Computed values of maximum gap near the Fermi level and substitution energy for point defects in crystals that contain silicon

Calculated values of the maximum gap near the Fermi level and substitution energy are given below for 11 point defects in crystals that contain silicon. They were obtained with PBE, using Quantum ESPRESSO.

| crystal | crystal structure | defect | max. gap near the Fermi level (eV) | substitution energy (eV) |
|---|---|---|---|---|
| Si3Ge | R3m | As-doped, cell of 28 atoms | 0.532 | 0.4 |
| Mg2SiSnN4 | I-4 | Ga-doped, cell of 32 atoms | 2.108 | 0.6 |
| HfSiGe2O8 | Pmmm | Ga-doped, cell of 36 atoms | 1.744 | 0.7 |
| SiPbC2 | P-4m2 | Ge-doped, cell of 32 atoms | 0.887 | 1.1 |
| SiC | zinc blende | Ga-doped, cell of 32 atoms | 1.399 | 2.6 |
| Mg2SiGeN4 | Pc | C-doped, cell of 32 atoms | 2.289 | 3.5 |
| SnSiO4 | P2_1 | N-doped, cell of 24 atoms | 1.669 | 4.8 |
| Al2Ga2SiO8 | Cm | Ge-doped, cell of 26 atoms | 2.250 | 5.5 |
| SiO2 | P3_121 | Ga-doped, cell of 27 atoms | 5.135 | 5.6 |
| MgSiN2 | R-3m | Au-doped, cell of 28 atoms | 2.354 | 6.7 |
| Si3GeO8 | C2 | Ag-doped, cell of 24 atoms | 2.338 | 11.2 |

The maximum gap near the Fermi level tends to be larger where the substitution energy is higher. The tendency does not hold for Ga-doped SiC and Ga-doped Mg2SiSnN4. Here Ga-doped SiC has the higher substitution energy (2.6 eV, against 0.6 eV for Ga-doped Mg2SiSnN4), but its maximum gap near the Fermi level, 1.399 eV, is smaller than the 2.108 eV found for Ga-doped Mg2SiSnN4. A mean substitution energy of 5.6 eV is obtained for the 5 crystals that contain oxygen, as compared with 2.5 eV for the others.